Crystals of space group P-3m1: maximum instantaneous d-shell moment and quasiparticle mass enhancement

This entry collects the maximum instantaneous d-shell moment and quasiparticle mass enhancement of 7 crystals of space group P-3m1. The values are results of PBEsol+DMFT calculations performed with w2dynamics 1.1.5 on the bands of Quantum ESPRESSO 7.5. The crystal structures had previously been relaxed with PBEsol, and these calculations were made on the relaxed structures. The calculations assume a paramagnet at 600 K. Unlike the other columns, the mean atomic mass requires no calculation, being fixed by the formula.

| crystal | max. instantaneous moment of a d shell (μB) | mass enhancement | mean atomic mass (u) |
|---|---|---|---|
| CoNi2 | 1.7 | 2.322 | 58.77 |
| Mg2NbO3 | 1.5 | 1.146 | 31.59 |
| Co3Pd2 | 1.8 | 2.445 | 77.93 |
| Ba2NiPtSe6 | 1.1 | 1.085 | 100.23 |
| CaMn2P2 | 2.5 | 3.656 | 42.38 |
| Co3Ni2 | 1.6 | 2.084 | 58.84 |
| ZrTi | 1.7 | 1.102 | 69.55 |

In general, a larger quasiparticle mass enhancement is accompanied by a larger maximum instantaneous d-shell moment, though the relation is not strict. Compare Co3Ni2 and ZrTi: the quasiparticle mass enhancement is larger for Co3Ni2 (2.084 against 1.102), whereas the maximum instantaneous d-shell moment of Co3Ni2 is smaller (1.6 μB against 1.7 μB). This does not follow the tendency. At the upper end of the range in quasiparticle mass enhancement stands CaMn2P2, with 3.656. At the lower end stands Ba2NiPtSe6, with 1.085. Ba2NiPtSe6 and ZrTi have nearly the same quasiparticle mass enhancement (1.085 and 1.102) but clearly different values of maximum instantaneous d-shell moment (1.1 μB and 1.7 μB).